## A survey of basal-plane product of resistivity and mean free path, basal-plane Drude plasma energy and phonon-limited resistivity at 300 K in crystals that contain tantalum

The table below lists the basal-plane product of resistivity and mean free path, basal-plane Drude plasma energy and phonon-limited resistivity at 300 K of 6 crystals that contain tantalum, all calculated with r2SCAN in the unnamed plane-wave code.

```
crystal,structure,basal-plane product of resistivity and mean free path (×10⁻¹⁶ Ω m²),basal-plane Drude plasma energy (eV),resistivity from phonons at 300 K (μΩ cm)
TaPt,P4/nmm,10.4,5.72,14.3
TaNi2Si2,I4/mmm,14.7,3.77,25.5
TaPt,P4/mmm,8.4,6.74,10.0
TaAu,P4/mmm,6.4,7.52,12.4
TaNi,P4/nmm,9.3,5.23,15.5
TaPd,P4/nmm,10.0,5.45,14.7
```

The phonon-limited resistivity at 300 K spans a range from 10.0 μΩ cm for TaPt (P4/mmm) to 25.5 μΩ cm for TaNi2Si2. The phonon-limited resistivity at 300 K and the basal-plane Drude plasma energy broadly run against each other: where the phonon-limited resistivity at 300 K is higher, the basal-plane Drude plasma energy is usually lower. Compare TaAu with TaPt (P4/mmm). Although TaAu has the higher phonon-limited resistivity at 300 K (12.4 μΩ cm versus 10.0 μΩ cm), its basal-plane Drude plasma energy of 7.52 eV is higher than that of TaPt (P4/mmm), which is 6.74 eV. A clear group trend appears in TaNi 15.5 μΩ cm, TaPd 14.7 μΩ cm, TaPt (P4/nmm) 14.3 μΩ cm, where the phonon-limited resistivity at 300 K decreases step by step as one element moves down its group.